# Calculated elastic constant C44 and static permittivity of crystals that contain strontium

For 7 crystals that contain strontium I calculated the elastic constant C44 and static permittivity with LDA, running the calculations in VASP 6.6.1. The table lists the results.

| crystal | structure | C44 (GPa) | static relative permittivity |
|---|---|---|---|
| SrSe | rock salt | 22.05 | 11.3 |
| Sr2CaF6 | P-3m1 | 43.28 | 6.9 |
| SrCdO2 | R-3m | 48.76 | 16.5 |
| SrCaS2 | R-3m | 51.25 | 11.4 |
| SrMgO2 | R-3m | 79.98 | 15.5 |
| SrCaO2 | R-3m | 80.15 | 16.6 |
| Sr2HfTiO6 | P4mm | 86.92 | 62.4 |

I see a tendency for crystals with a higher elastic constant C44 to have a higher static permittivity too, with some exceptions. Compare Sr2CaF6 with SrSe. With 43.28 GPa against 22.05 GPa, Sr2CaF6 has a higher elastic constant C44, yet its static permittivity of 6.9 is lower than the 11.3 of SrSe. Of all the crystals here, Sr2HfTiO6 has the highest elastic constant C44 (86.92 GPa) and SrSe the lowest elastic constant C44 (22.05 GPa). The mean elastic constant C44 comes to 73.95 GPa over the 4 crystals that contain oxygen, and to 38.86 GPa over all others.